# Density, volume per atom and formation energy for a set of crystals that contain tungsten

For 14 crystals that contain tungsten, the density, volume per atom and formation energy were calculated with SevenNet-0+D3(BJ), using SevenNet, and the results are collected in the following table. Unlike the other quantities, the mean atomic mass is not calculated but derived from the chemical formula.

| crystal | structure | density (g/cm³) | mean atomic mass (u) | volume per atom (Å³) | formation energy (eV/atom) |
|---|---|---|---|---|---|
| WMo3S8 | Pmm2 | 5.89 | 60.7 | 17.1 | -1.034 |
| WS2 | R3m | 7.89 | 82.7 | 17.4 | -1.012 |
| W2Mo2Se3S5 | Cm | 7.29 | 79.7 | 18.2 | -0.897 |
| W2MoSe3S3 | Cm | 7.88 | 88.5 | 18.7 | -0.846 |
| WMoSe2S2 | P3m1 | 7.41 | 83.6 | 18.8 | -0.852 |
| W4Te3S5 | P3m1 | 8.87 | 106.5 | 19.9 | -0.628 |
| WMoSe4 | Amm2 | 8.22 | 99.3 | 20.1 | -0.697 |
| WMoSe4 | Pm | 8.21 | 99.3 | 20.1 | -0.696 |
| WMoSe4 | P-6m2 | 8.20 | 99.3 | 20.1 | -0.698 |
| WSe2 | P6_3/mmc | 9.37 | 113.9 | 20.2 | -0.649 |
| W4Te3S5 | Pm | 8.75 | 106.5 | 20.2 | -0.647 |
| W4Te3Se5 | P3m1 | 9.64 | 126.1 | 21.7 | -0.439 |
| W4Te3Se5 | Cm | 9.48 | 126.1 | 22.1 | -0.454 |
| WTeSe | R3m | 9.61 | 130.1 | 22.5 | -0.379 |

At the extremes of the table are WTeSe, whose volume per atom of 22.5 Å³ is the largest volume per atom listed, and WMo3S8, whose volume per atom of 17.1 Å³ is the smallest volume per atom. As a rule, though with some exceptions, the crystals with a larger volume per atom are also those with a higher mean atomic mass. WMoSe4 (Amm2) departs from this trend. Its volume per atom is larger than that of W4Te3S5 (P3m1) (20.1 Å³ against 19.9 Å³), yet its mean atomic mass is lower (99.3 u against 106.5 u). The 7 crystals that contain sulfur have a mean volume per atom of 18.6 Å³, compared with 21.0 Å³ for the remainder.